**Crystals that contain gallium: calculated band gaps**

For 10 crystals that contain gallium, the band gaps were calculated with LDA, using CP2K, and are summarised in the table. All calculations were performed on structures relaxed with PBE. The mean atomic mass follows directly from the formula of each crystal and is not a calculated result.

```
crystal,structure,band gap (eV),mean atomic mass (u)
Al5GaN6,R32,2.78,24.06
Sc3GaN4,P6_3mc,0.88,32.58
Al2Ga3P5,I-4m2,1.44,41.80
Mn2Al4GaNi,Pmmm,0.00,43.28
GaInO3,C2/m,1.22,46.51
V3Zn3Ga2N2,P-4m2,0.00,51.64
Ga2AsP,Cm,0.56,61.34
GaNi6Bi,Pmm2,0.00,78.86
GaIn4Sb4P,Cm,0.00,104.70
La12AlGaAs2,I4/mmm,0.00,119.59
```

On the whole, the mean atomic mass is lower where the band gap is larger, although the tendency is not strict. An exception is seen for Ga2AsP and Mn2Al4GaNi: Ga2AsP has the larger band gap of the two (0.56 eV against 0.00 eV), yet its mean atomic mass is higher (61.34 u against 43.28 u). It should be kept in mind that some of these crystals are known only from calculations. Whether all of them can be made is not shown here.